**Crystals that contain cadmium: shear modulus, transverse speed of sound, formation energy and Poisson's ratio**

Calculated shear modulus, transverse speed of sound, formation energy and Poisson's ratio are given for 15 crystals that contain cadmium, using PBEsol as implemented in the unnamed plane-wave code.

| crystal | shear modulus (GPa) | transverse speed of sound (km/s) | formation energy (eV/atom) | Poisson's ratio |
|---|---|---|---|---|
| SrCaCd4P4 (C2/m) | 37 | 2.678 | -0.60 | 0.249 |
| ZnGa2CdCu2S6 (P1) | 32 | 2.644 | -0.63 | 0.324 |
| MgCdO2 (P3m1) | 29 | 2.393 | -1.80 | 0.377 |
| MgCdO2 (P-4m2) | 29 | 2.383 | -1.81 | 0.382 |
| CdAu5 (F-43m) | 24 | 1.217 | 0.05 | 0.417 |
| Zn4CdTeSe4 (R3m) | 23 | 2.030 | -0.55 | 0.324 |
| Cd2Ag3BiO6 (C2/m) | 22 | 1.683 | -0.69 | 0.401 |
| BeCd4Se5 (I-4) | 20 | 1.890 | -0.60 | 0.342 |
| ThCd3 (P6_3/mmc) | 20 | 1.410 | -0.16 | 0.384 |
| CdCuAgGeTe4 (I-4) | 17 | 1.692 | -0.12 | 0.344 |
| Zn2Cd3Hg3Se8 (Cmm2) | 17 | 1.608 | -0.45 | 0.359 |
| Cd6Te3SeS2 (P31m) | 14 | 1.594 | -0.46 | 0.364 |
| Cd2TeSe (P3m1) | 14 | 1.559 | -0.46 | 0.360 |
| Mg2ZnCd2Te5 (R3m) | 14 | 1.674 | -0.55 | 0.344 |
| Cd2Hg2Te3Se (P3m1) | 13 | 1.388 | -0.26 | 0.360 |

In general, formation energy falls as transverse speed of sound rises in this set. Compared with Cd2TeSe, CdCuAgGeTe4 has a higher transverse speed of sound (1.692 km/s versus 1.559 km/s) and yet a higher formation energy (-0.12 eV/atom versus -0.46 eV/atom). A further exception is SrCaCd4P4: its transverse speed of sound of 2.678 km/s is higher than the 2.383 km/s of MgCdO2 (P-4m2), yet its formation energy of -0.60 eV/atom is higher than that of MgCdO2 (P-4m2) (-1.81 eV/atom). Among the 3 crystals that contain oxygen, the mean formation energy is -1.43 eV/atom. For all others it is -0.40 eV/atom. Among all entries, CdAu5 has the highest formation energy at 0.05 eV/atom, while MgCdO2 (P-4m2) has the lowest at -1.81 eV/atom. Some of these crystals exist only on paper, and calculations of this type cannot tell whether all of them can be made.